Crystals that contain silicon and their minimum direct gaps

We calculated the minimum direct gaps of 7 crystals that contain silicon with PBEsol, using CP2K, and collected the results in the table. The crystal structures were relaxed beforehand with another method, HSE06. Mean atomic masses were taken from the formulas, not from the calculations.

\begin{tabular}{lrr}
\hline
crystal & minimum direct gap (eV) & mean atomic mass (u) \\
\hline
ZrSiO4 (I4\_1/amd) & 4.89 & 30.6 \\
Sr3SiO (Pnma) & 0.16 & 61.4 \\
HfCd4SiO8 (P2/m) & 1.19 & 56.0 \\
Zn2SiSnO6 (R3) & 2.51 & 37.4 \\
Cd4SiSnO8 (P2/m) & 0.67 & 51.7 \\
RuSi (P2\_13) & 0.36 & 64.6 \\
Cd4SiGeO8 (P2/m) & 0.74 & 48.5 \\
\hline
\end{tabular}

There is a clear tendency in the table. Crystals whose minimum direct gap is larger usually have a mean atomic mass that is lower. Not every pair follows this. For HfCd4SiO8 and Cd4SiSnO8 the minimum direct gap is 1.19 eV and 0.67 eV, and the mean atomic mass is 56.0 u and 51.7 u, so HfCd4SiO8 has the larger minimum direct gap but the higher mean atomic mass.